The table gives volume per atom, effective electron mass and band gap for 6 crystals of space group Pn-3m, calculated with LDA in Quantum ESPRESSO 7.5.

\begin{tabular}{lrrr}
\hline
crystal & volume per atom (Å³) & electron mass (mₑ) & band gap (eV) \\
\hline
Ag2Se & 27.9 & 0.27 & 1.5 \\
Ag2S & 24.3 & 0.37 & 1.7 \\
Na3LiO2 & 12.2 & 0.38 & 2.6 \\
Ba2Cl3F & 28.0 & 0.46 & 5.3 \\
Sr2ClF3 & 18.5 & 0.49 & 5.7 \\
Ba2ClF3 & 22.3 & 0.48 & 5.7 \\
\hline
\end{tabular}

Split by whether they contain chlorine, the crystals give mean band gaps of 5.6 eV for the 3 that do and 1.9 eV for the others. Crystals with a larger effective electron mass mostly have a larger band gap as well.

With LDA, volumes usually come out slightly too small and densities slightly too high.